Calculated density of states near the Fermi level and work function of films that contain cadmium

The following table summarises the density of states near the Fermi level and work function obtained so far for 12 films that contain cadmium. Every value comes from a calculation with PBEsol, run in GPAW. Structural relaxation had already been carried out with PBE before these values were calculated.

```
crystal,crystal structure,film,DOS within 0.2 eV of the Fermi level (states/eV per atom),work function (eV)
CaMg3Cd2(110),–,"8 Å, Ca at the surface",0.498,2.545
LiCd(111),Fd-3m,11.6 Å,0.405,3.098
Mg3ScCd2(110),–,"8 Å, Sc at the surface",0.751,3.459
MgCd(110),–,"8 Å, Cd at the surface",0.377,3.909
MgCd3(111),–,"10 Å, Cd at the surface",0.441,4.050
Zr9AlCd2(111),–,"8 Å, Cd at the surface",1.452,4.111
CdHg(11-20),R-3m,10.6 Å,0.377,4.138
Al2Cd(100),I4/mmm,6.1 Å,0.466,4.354
LiCdFe2As2(100),–,"8 Å, Cd at the surface",0.693,4.465
LiCdNi2P2(100),–,"8 Å, Cd at the surface",0.648,4.627
CdSnSb2(11-20),R3m,7.1 Å,0.550,4.661
CdSe(001),rock salt,8.6 Å,0.203,5.139
```

As far as this table shows, the work function and the density of states near the Fermi level vary independently of each other. Among these crystals, CdSe(001) has the largest work function, at 5.139 eV, while CaMg3Cd2(110) has the smallest, at 2.545 eV. Although the work function of MgCd3(111) (4.050 eV) is very close to that of Zr9AlCd2(111) (4.111 eV), the two differ clearly in density of states near the Fermi level, with 0.441 states/eV per atom against 1.452 states/eV per atom.